### Computed volume per atom and lattice parameter b of crystals of space group Pm that contain lead

For 7 crystals of space group Pm that contain lead, the table gives the volume per atom and lattice parameter b that GPAW yields at the PBE level.

```
crystal      volume per atom (Å³)  b (Å)
Si3Pb5C4                   23.192   3.85
GePb3C2                    23.300   3.96
BaTiSnPbO6                 13.854   4.08
Si5Sn2Pb                   26.268   4.20
GeSn2Pb                    34.747   4.59
Cs4Sn3PbI12                47.597   4.84
Cs4SnPb3I12                48.188   4.87
```

A larger volume per atom tends to go with a larger lattice parameter b in this set. One exception involves Si3Pb5C4 and BaTiSnPbO6. The volume per atom of Si3Pb5C4 is larger (23.192 Å³ against 13.854 Å³), but its lattice parameter b is smaller (3.85 Å against 4.08 Å). Cs4SnPb3I12 shows the largest lattice parameter b in the table (4.87 Å), while Si3Pb5C4 shows the smallest (3.85 Å).